We look at 12 crystals of space group R-3m. The table gives their density of states near the Fermi level and Fermi velocity. The values were calculated in VASP with AM05. The crystal structures were relaxed beforehand with PBE. Note the mean atomic mass column. It is taken from the formula, not from the calculations.

```json
[
  {"crystal": "NiPd", "DOS within 0.2 eV of the Fermi level (states/eV per atom)": 1.732, "mean Fermi velocity (×10⁵ m/s)": 2.733, "mean atomic mass (u)": 82.56},
  {"crystal": "PdPt", "DOS within 0.2 eV of the Fermi level (states/eV per atom)": 1.961, "mean Fermi velocity (×10⁵ m/s)": 3.303, "mean atomic mass (u)": 150.75},
  {"crystal": "CoPd", "DOS within 0.2 eV of the Fermi level (states/eV per atom)": 1.182, "mean Fermi velocity (×10⁵ m/s)": 3.334, "mean atomic mass (u)": 82.68},
  {"crystal": "CrMoN2", "DOS within 0.2 eV of the Fermi level (states/eV per atom)": 0.665, "mean Fermi velocity (×10⁵ m/s)": 3.495, "mean atomic mass (u)": 43.99},
  {"crystal": "FePd", "DOS within 0.2 eV of the Fermi level (states/eV per atom)": 0.936, "mean Fermi velocity (×10⁵ m/s)": 3.608, "mean atomic mass (u)": 81.13},
  {"crystal": "ZrMoN2", "DOS within 0.2 eV of the Fermi level (states/eV per atom)": 0.548, "mean Fermi velocity (×10⁵ m/s)": 4.811, "mean atomic mass (u)": 53.80},
  {"crystal": "MnPd", "DOS within 0.2 eV of the Fermi level (states/eV per atom)": 0.735, "mean Fermi velocity (×10⁵ m/s)": 4.818, "mean atomic mass (u)": 80.68},
  {"crystal": "GeSn", "DOS within 0.2 eV of the Fermi level (states/eV per atom)": 0.186, "mean Fermi velocity (×10⁵ m/s)": 5.232, "mean atomic mass (u)": 95.67},
  {"crystal": "NbMoN2", "DOS within 0.2 eV of the Fermi level (states/eV per atom)": 0.667, "mean Fermi velocity (×10⁵ m/s)": 5.463, "mean atomic mass (u)": 54.22},
  {"crystal": "TaMoN2", "DOS within 0.2 eV of the Fermi level (states/eV per atom)": 0.659, "mean Fermi velocity (×10⁵ m/s)": 5.654, "mean atomic mass (u)": 76.23},
  {"crystal": "PtTe", "DOS within 0.2 eV of the Fermi level (states/eV per atom)": 0.474, "mean Fermi velocity (×10⁵ m/s)": 7.661, "mean atomic mass (u)": 161.34},
  {"crystal": "AlAg", "DOS within 0.2 eV of the Fermi level (states/eV per atom)": 0.361, "mean Fermi velocity (×10⁵ m/s)": 9.585, "mean atomic mass (u)": 67.43}
]
```

As a rule, the Fermi velocity is lower in the crystals whose density of states near the Fermi level is higher. The rule is not strict. Not every pair follows the trend. Take NbMoN2 and ZrMoN2, with a density of states near the Fermi level of 0.667 states/eV per atom and 0.548 states/eV per atom. The Fermi velocity values are 5.463 ×10⁵ m/s and 4.811 ×10⁵ m/s. So the Fermi velocity of NbMoN2 is higher, against the trend.